Calculated density and net spin moment per atom of crystals of space group F-43m

For 12 crystals of space group F-43m, the table shows the density and net spin moment per atom. These were obtained from PBEsol calculations in Quantum ESPRESSO 7.5. The mean atomic mass depends only on the formula, not on the calculations.

```
crystal     mean atomic mass (u)  density (g/cm³)  net moment per atom (μB)
FeCuRh4S8                  56.25             5.70                       0.3
BaSrNiWO6                  56.35             7.49                       0.2
BaSrFeCuO6                 44.03             6.33                       0.3
FeNi2Rh                    69.04             9.78                       1.2
Fe2CoGe                    60.81             9.04                       1.3
TiNi4PbO8                  44.13             6.75                       0.5
AlGaFe4O8                  32.01             5.21                       1.3
MnCr4FeS8                  41.09             3.96                       1.5
MnNiRhSi                   61.16             8.37                       1.0
NaVAgF6                    32.87             3.36                       0.1
CoCuRh4O8                  47.29             7.28                       0.3
Al4FeHgSe8                 71.15             5.44                       0.3
```

In this table, the net spin moment per atom and the density show no clear relation. The net spin moment per atom ranges from 0.1 μB for NaVAgF6 to 1.5 μB for MnCr4FeS8.